Computed substitution energy and density of states near the Fermi level of selected point defects in crystals that contain arsenic

Using PBE+D3(BJ) as implemented in VASP, the substitution energy and density of states near the Fermi level of 6 point defects in crystals that contain arsenic were calculated. The results are shown below.

| crystal | crystal structure | defect | substitution energy (eV) | DOS within 0.4 eV of the Fermi level (states/eV per atom) |
|---|---|---|---|---|
| Sb2AsS2 | C2/m | Te-doped, cell of 30 atoms | 0.173 | 0.111 |
| As4P | Cm | Sb-doped, cell of 30 atoms | 0.223 | 0.151 |
| As | Cmce | Si-doped, cell of 24 atoms | 0.615 | 0.171 |
| SbAs7 | Pm | Si-doped, cell of 32 atoms | 0.225 | 0.177 |
| RhAsI | P3m1 | Ge-doped, cell of 27 atoms | 0.236 | 0.449 |
| TaAsCl | P-6m2 | Te-doped, cell of 24 atoms | 0.838 | 0.462 |

Among these crystals, Te-doped TaAsCl has the highest substitution energy, at 0.838 eV, and Te-doped Sb2AsS2 the lowest, at 0.173 eV. Crystals with a higher density of states near the Fermi level mostly also have a higher substitution energy. Not every pair follows the pattern. For Si-doped SbAs7 and Si-doped As, the densities of states near the Fermi level are 0.177 states/eV per atom and 0.171 states/eV per atom, so Si-doped SbAs7 has the higher density of states near the Fermi level, yet the substitution energies are 0.225 eV and 0.615 eV, and the substitution energy of Si-doped SbAs7 is the lower one. Each defect is taken as neutral, and its energy is computed for atoms exchanged with the pure elements.